Calculated change in volume per atom and density of states near the Fermi level of tungsten-doped crystals

Values: change in volume per atom and density of states near the Fermi level of 10 tungsten-doped crystals, obtained from PBEsol calculations run in GPAW.

| crystal | crystal structure | defect | change in volume (%) | DOS within 0.4 eV of the Fermi level (states/eV per atom) |
|---|---|---|---|---|
| NaGa4 | I4/mmm | W-doped, cell of 25 atoms | 1.4 | 0.33 |
| ZrMo2 | cubic Laves | W-doped, cell of 24 atoms | 0.1 | 0.61 |
| TiSi2 | Fddd | W-doped, cell of 36 atoms | −0.5 | 0.32 |
| TiAl | P4/mmm | W-doped, cell of 32 atoms | −0.5 | 0.83 |
| TaNbC2 | R-3m | W-doped, cell of 28 atoms | −0.5 | 0.34 |
| HfH2 | I4/mmm | W-doped, cell of 48 atoms | −1.1 | 0.25 |
| Zr3Hf | P6_3/mmc | W-doped, cell of 24 atoms | −1.6 | 1.12 |
| SrScB4C4 | P4/m | W-doped, cell of 40 atoms | −2.2 | 0.07 |
| NaSn5 | P-42_1m | W-doped, cell of 24 atoms | −2.7 | 0.40 |
| Li | hcp | W-doped, cell of 48 atoms | −3.5 | 0.51 |

Here change in volume per atom and density of states near the Fermi level vary without a clear connection. Of all entries, W-doped NaGa4 has the largest change in volume per atom, at 1.4 %, while W-doped Li has the smallest, at −3.5 %.